Using the unnamed code and PBEsol, the lattice parameter a, minimum direct gap and density were calculated for 8 crystals of space group P6_222, as listed in the table below.

| crystal | a (Å) | minimum direct gap (eV) | density (g/cm³) |
|---|---|---|---|
| GeS2 | 6.5104 | 0.950 | 2.6 |
| SnO2 | 5.9778 | 2.024 | 3.7 |
| TiO2 | 5.7061 | 3.515 | 2.3 |
| GeO2 | 5.3817 | 3.245 | 3.5 |
| MoSn2 | 5.1783 | 0.333 | 9.6 |
| SiO2 | 5.0800 | 5.733 | 2.4 |
| CrSi2 | 4.3665 | 0.529 | 5.2 |
| CO2 | 4.2514 | 6.397 | 3.0 |

Looking at the minimum direct gap, MoSn2 is at the low end of the table with 0.333 eV and CO2 at the high end with 6.397 eV. As a rule, the density goes down as the minimum direct gap goes up, though not in every case. It does not hold for GeO2 and GeS2. Here the crystal with the larger minimum direct gap, GeO2 (3.245 eV against 0.950 eV), is also the one whose density is higher (3.5 g/cm³ against 2.6 g/cm³). For the 5 crystals that contain oxygen, the mean minimum direct gap is 4.183 eV, while the other crystals average 0.604 eV.